## Computed band gaps for crystals that contain tellurium

Using mBJ in VASP, we calculated the band gaps of 13 crystals that contain tellurium, and the results are listed below. The geometries come from an earlier relaxation with PBEsol. The mean atomic mass is not a calculated result. It follows directly from the formula.

```
crystal      structure  mean atomic mass (u)  band gap (eV)
Sc2Sb2Te5Se         Cm                 105.0           0.41
Mg2TeS            P3m1                  52.1           2.69
TeSe5               P1                  87.1           0.57
Cd4Te2SeS         Amm2                 102.0           1.67
Zn4TeSe2S         Pmm2                  72.4           2.41
LiZnPTe4           I-4                  87.7           0.81
ZnCu2SiTe4         I-4                  91.4           0.84
Zn2TeS            P3m1                  72.6           1.57
Sn3PbTe4         Pm-3m                 134.2           0.15
MgCd2Te3          P3m1                 105.3           2.13
GeBi2Te4         I-4m2                 143.0           0.00
Li2ZrTeO6           R3                  32.9           4.06
Cd4Te3Se         P-4m2                 113.9           1.72
```

At the top end of the band gap range sits Li2ZrTeO6 with 4.06 eV, and at the bottom end sits GeBi2Te4 with 0.00 eV. On the whole, mean atomic mass and band gap pull in opposite directions here: where the mean atomic mass is higher, the band gap is usually smaller. Exceptions exist. Take MgCd2Te3: its mean atomic mass, 105.3 u, is higher than that of TeSe5, 87.1 u. Yet its band gap, 2.13 eV, is larger than that of TeSe5, 0.57 eV. A similar mean atomic mass does not guarantee a similar band gap. For Sc2Sb2Te5Se the values are 105.0 u and 0.41 eV, for MgCd2Te3 they are 105.3 u and 2.13 eV.